A table of surface energy and mean nearest-neighbour distance for films with (110) faces

We used VASP with PBE to calculate the surface energy and mean nearest-neighbour distance of 10 films with (110) faces, and the table summarizes what came out.

| crystal | crystal structure | film | surface energy (J/m²) | mean nearest-neighbour distance (Å) |
|---|---|---|---|---|
| CaLi2Si(110) | P4/mmm | 7.5 Å | 0.4 | 2.76 |
| ZrPtSi(110) | half-Heusler | 8.7 Å | 2.0 | 2.55 |
| MgHg2(110) | I4/mmm | 11.1 Å | 0.3 | 2.98 |
| Pt(110) | fcc | 4.2 Å | 2.0 | 2.67 |
| Al2NiCu(110) | P4/mmm | 4.1 Å | 1.3 | 2.49 |
| TaP(110) | I4_1md | 5.9 Å | 2.3 | 2.47 |
| CaB6(110) | Pm-3m | 5.9 Å | 2.9 | 1.84 |
| VFeCoSi(110) | F-43m | 4.0 Å | 2.1 | 2.28 |
| ScRu(110) | CsCl type | 4.5 Å | 1.8 | 2.63 |
| AlAs(110) | zinc blende | 6.0 Å | 0.8 | 2.47 |

- MgHg2(110) stands out with the largest mean nearest-neighbour distance, 2.98 Å, whereas the smallest value, 1.84 Å, is found for CaB6(110).
- The mean nearest-neighbour distance and the surface energy broadly move in opposite directions: a larger mean nearest-neighbour distance usually comes with a lower surface energy.
- Pt(110) and AlAs(110) go against this tendency: with a mean nearest-neighbour distance of 2.67 Å, Pt(110) exceeds AlAs(110) (2.47 Å) in this respect, yet its surface energy, 2.0 J/m², is higher than that of AlAs(110), 0.8 J/m².